**Crystals that contain antimony: elastic constant C11 and minimum optical phonon frequency**

Below are the calculated elastic constant C11 and minimum optical phonon frequency of 8 crystals that contain antimony. All values were obtained with WC in SIESTA.

| crystal | structure | C11 (GPa) | min. optical phonon at Γ (cm⁻¹) |
|---|---|---|---|
| AlInSbP | P-4m2 | 107 | 44 |
| B2SbAs | P3m1 | 254 | 105 |
| LiAgSnSb2 | P-4m2 | 71 | 30 |
| LiHgSnSb2 | P-4m2 | 40 | 32 |
| LiSbSe2 | R-3m | 95 | 78 |
| GaSb | wurtzite | 94 | 37 |
| TaFeSb | half-Heusler | 359 | 184 |
| VFeSb | half-Heusler | 301 | 220 |

TaFeSb shows the highest elastic constant C11, 359 GPa, while LiHgSnSb2 shows the lowest elastic constant C11, 40 GPa. The elastic constant C11 is mostly higher where the minimum optical phonon frequency is higher, though not in every case.

LiHgSnSb2 and LiAgSnSb2 run against this tendency: LiHgSnSb2 has the higher minimum optical phonon frequency (32 cm⁻¹ against 30 cm⁻¹), yet its elastic constant C11 is lower (40 GPa against 71 GPa). Crystals that contain lithium, 3 in number, average an elastic constant C11 of 69 GPa. The rest average 223 GPa.